In the table below are the minimum optical phonon frequency and longitudinal speed of sound of 10 crystals of space group I-4m2. These values were not taken from elsewhere but calculated by us with r2SCAN in the unnamed code.

| crystal | min. optical phonon at Γ (cm⁻¹) | longitudinal speed of sound (km/s) |
|---|---|---|
| CaCoNiSi2 | 202.0 | 6.6 |
| Si4SnC5 | 145.2 | 10.0 |
| WMoC | 128.0 | 6.6 |
| AlCu2Pt | 110.4 | 4.8 |
| Si2Ge3C | 100.5 | 6.7 |
| TiGa2Ag | 94.5 | 4.7 |
| SrVNiAs2 | 91.6 | 4.4 |
| ZrHf2TaN4 | 86.5 | 6.4 |
| CuAg2Sn | 83.4 | 3.6 |
| In5Bi2P3 | 24.4 | 3.7 |

The longitudinal speed of sound ranges from 3.6 km/s for CuAg2Sn up to 10.0 km/s for Si4SnC5. The table suggests that a higher minimum optical phonon frequency goes, more often than not, with a higher longitudinal speed of sound. The comparison between TiGa2Ag and ZrHf2TaN4 runs the other way. Although the minimum optical phonon frequency of TiGa2Ag is higher, at 94.5 cm⁻¹ against 86.5 cm⁻¹, its longitudinal speed of sound is lower, at 4.7 km/s against 6.4 km/s. Taking the mean longitudinal speed of sound separately, we obtain 7.8 km/s for the 3 crystals that contain silicon and 4.9 km/s for all others. Whether each of these crystals can be prepared is not something the calculations can answer, and a number of them exist only on paper.